Listed here are 12 crystals of space group P4/mmm together with their Fermi velocity and density of states near the Fermi level. The values come from PBEsol calculations run in GPAW. The crystal structures had been relaxed with r2SCAN before these calculations. Mean atomic masses are derived from the formulas and are not outputs of the calculations.

```
crystal   mean Fermi velocity (×10⁵ m/s)  mean atomic mass (u)  DOS within 0.2 eV of the Fermi level (states/eV per atom)
CdPbSeS                              6.5                107.66                                                        0.2
CdSnTeS                              7.1                 97.69                                                        0.2
CdSnTeSe                             6.7                109.42                                                        0.2
HgSnTeS                              7.4                119.74                                                        0.3
HfNbC2                               6.9                 73.85                                                        0.3
ZnSnTeSe                             7.0                 97.67                                                        0.3
HfGa2Ag                              7.1                106.45                                                        0.3
Nb2CN                                7.7                 52.96                                                        0.4
Hg2TeS                               6.5                140.21                                                        0.5
SnPb                                11.9                162.95                                                        0.6
TiRu2W                               4.4                108.46                                                        0.7
NbIr                                 6.2                142.56                                                        0.8
```

Knowing the Fermi velocity of a crystal here says little about its mean atomic mass. On average, the Fermi velocity is 8.0 ×10⁵ m/s for the 5 crystals that contain tin, and 6.5 ×10⁵ m/s for the rest. The Fermi velocity ranges from 4.4 ×10⁵ m/s for TiRu2W to 11.9 ×10⁵ m/s for SnPb.